## Computed maximum gap near the Fermi level and change in volume per atom for point defects in crystals that contain chlorine

For 18 point defects in crystals that contain chlorine I calculated maximum gap near the Fermi level and change in volume per atom with PBEsol. The runs were done in VASP 6.6.1, and the results are in the table.

```
crystal      crystal structure                                                                defect  max. gap near the Fermi level (eV)  change in volume (%)
Cs2InAgCl6               Fm-3m                                            Zn-doped, cell of 40 atoms                               0.847                -1.858
CsRbLiInCl6              F-43m                                            Ti-doped, cell of 40 atoms                               2.814                -1.340
Ba2PCl                    R-3m                                             S-doped, cell of 28 atoms                               1.014                -0.692
BaNaSrClO6               F-43m                                            Mg-doped, cell of 40 atoms                               0.401                -0.605
Ag2BrCl                   P3m1                                            Zn-doped, cell of 36 atoms                               0.858                -0.516
CsClO3                     R3m                                             S-doped, cell of 35 atoms                               3.339                 0.218
K2PtCl6                  Fm-3m                                            Rb-doped, cell of 36 atoms                               1.707                 0.677
K6BrCl5                   C2/m                                                                 10% S                               3.834                 0.734
Cs2YAgCl6                Fm-3m                                            Se-doped, cell of 30 atoms                               2.970                 0.800
Cs2ReCl6                 Fm-3m                                            Te-doped, cell of 36 atoms                               0.515                 0.946
Cs3P2Cl9                 P-3m1                                            As-doped, cell of 28 atoms                               1.998                 0.985
Cu3AgBr2Cl2                 Pm                                                              12.5% Te                               0.354                 0.990
K2SnCl6                 P2_1/c                                            Cs-doped, cell of 36 atoms                               2.751                 1.174
SrCl2                     Pnnm                                            Br-doped, cell of 24 atoms                               5.032                 1.184
SrClF                   P4/nmm                                            Br-doped, cell of 24 atoms                               5.570                 1.320
Mg2AsCl                   P3m1  Te-doped, −1.2% biaxial strain in the (0001) plane, cell of 36 atoms                               1.129                 2.091
CuCl               zinc blende                                            Te-doped, cell of 32 atoms                               0.613                 2.327
Na3ClO                   Pm-3m                                                               12.5% P                               1.495                 8.173
```

The largest maximum gap near the Fermi level in the table belongs to Br-doped SrClF (5.570 eV), the smallest to Cu3AgBr2Cl2 with 12.5% Te (0.354 eV). There is no discernible trend of change in volume per atom with maximum gap near the Fermi level among these entries. Splitting the table, the 3 crystals that contain strontium average 3.668 eV in maximum gap near the Fermi level, against 1.749 eV for all others.